The following 6 crystals of space group I4/mcm that contain tellurium were calculated with LDA. The program was CP2K. The table shows their density and lattice parameter a.

```
crystal  density (g/cm³)   a (Å)
CdGeTe2              6.9  7.8974
InTe                 6.7  8.2932
GaInTe2              6.5  8.2294
NaInTe2              5.5  8.1610
NaGaTe2              5.3  8.0395
NaAlTe2              4.6  8.0805
```

Of all entries, InTe has the largest lattice parameter a (8.2932 Å). At the other end stands CdGeTe2, with 7.8974 Å. No clear connection between the density and the lattice parameter a can be seen here.

It is usual for LDA to give slightly smaller volumes than measured, and thus slightly higher densities.